For 15 crystals that contain gallium, the estimated Vickers hardness and formation energy were calculated with PET-OMAD-S using UPET 0.3.1. The values are given below.

\begin{tabular}{lrrr}
\hline
crystal & structure & estimated Vickers hardness (GPa) & formation energy (eV/atom) \\
\hline
AlGa2BN4 & Cm & 9.99 & -0.788 \\
Ga2BAs3 & P3m1 & 6.95 & -0.041 \\
Al4GaP5 & R3m & 6.52 & -0.535 \\
Al4GaInP6 & C222 & 5.99 & -0.473 \\
Al4Ga3InAs2P6 & Cm & 5.80 & -0.417 \\
AlGa2As2P & Imm2 & 5.80 & -0.384 \\
Al3Ga2InAs3P3 & P1 & 5.47 & -0.384 \\
AlGa3InAs3P2 & Cm & 5.39 & -0.335 \\
Al4GaIn3As2P6 & Cm & 5.19 & -0.369 \\
GaIn3As2P2 & P-4m2 & 4.43 & -0.220 \\
GaAlSb2 & Ima2 & 4.18 & -0.119 \\
GaIn3Sb2AsP & Pmm2 & 3.49 & -0.122 \\
Al4GaIn5Sb8As2 & C2 & 3.48 & -0.116 \\
Ga2In2Sb3P & Cmm2 & 3.43 & -0.103 \\
GaIn4Sb5 & I-4m2 & 3.00 & -0.077 \\
\hline
\end{tabular}

The highest estimated Vickers hardness in the table is found for AlGa2BN4 (9.99 GPa), and the lowest estimated Vickers hardness for GaIn4Sb5 (3.00 GPa). Estimated Vickers hardness and formation energy run roughly against each other: the crystals with a higher estimated Vickers hardness mostly have a lower formation energy. An exception is found for Ga2BAs3 and Al4GaIn3As2P6: Ga2BAs3 has the higher estimated Vickers hardness of the two (6.95 GPa against 5.19 GPa), yet its formation energy is higher (−0.041 eV/atom against −0.369 eV/atom). The mean estimated Vickers hardness is 3.52 GPa for the 5 crystals that contain antimony and 6.15 GPa for all others in the table.